For 11 crystals that contain hydrogen, we calculated the minimum direct gaps with HSE06@PBE in GPAW, and the results are collected below. Before these calculations, all structures had been relaxed using PBE. The column for mean atomic mass is derived from the formula alone and is not a calculated result.

```
crystal                    mean atomic mass (u)  minimum direct gap (eV)
CsAsH2O4 (P2_1/m)                         34.23                      5.8
TaNbH2O6 (C2/c)                           37.19                      5.8
LiTaNbHO6 (R3)                            37.78                      5.6
CaHCl (P6_3/mmc)                          25.51                      5.1
GaHO2 (Pnnm)                              25.68                      4.6
NaHO (P2_1/m)                             13.33                      4.6
MgTlH3 (cubic perovskite)                 46.34                      3.7
Li4HN (I4_1/a)                             7.13                      3.5
NaAlH4 (I-4m2)                             9.00                      3.2
Sr2HN (R-3m)                              47.56                      2.9
CdHSeCl (P6_3mc)                          56.96                      2.6
```

Of the crystals in the table, 5 contain oxygen. Their mean minimum direct gap is 5.3 eV, while that of the others is 3.5 eV. Across these crystals, the minimum direct gap and the mean atomic mass do not appear to be related in any obvious way.

Bear in mind that such calculations cannot tell us whether each of these crystals can be made, and some exist only on paper.